Calculated values of Poisson's ratio and minimum optical phonon frequency are reported here for 17 crystals of space group P4/mmm. All calculations used PBE as implemented in VASP 6.6.1.

```
crystal    Poisson's ratio  min. optical phonon at Γ (cm⁻¹)
Mg4SiGe             0.1724                              135
YSc2AlN4            0.2000                             -213
Sc3InN4             0.2192                              118
TiTaCN              0.2338                              209
BaSrHf2O6           0.2425                               41
Sr2TiSnO6           0.2438                             -230
Pb2TeS              0.2530                              -85
Na2BrCl             0.2532                               63
MgSnS2              0.2597                               63
NaLaSbI             0.2666                               25
LiInSe              0.2879                              -39
Li2PbAsN            0.2914                              -31
LiHgO               0.3138                              122
TiNbRu2             0.3323                              135
TiNbSi2             0.3531                              104
LiAgCl2             0.3673                              -94
AgAu                0.3899                               89
```

Within this set, Poisson's ratio does not follow minimum optical phonon frequency in any clear way. Of all entries, TiTaCN shows the highest minimum optical phonon frequency (209 cm⁻¹) and Sr2TiSnO6 the lowest (-230 cm⁻¹).

Phonon frequencies below zero in this table are imaginary frequencies. They show that the structure is unstable in this form.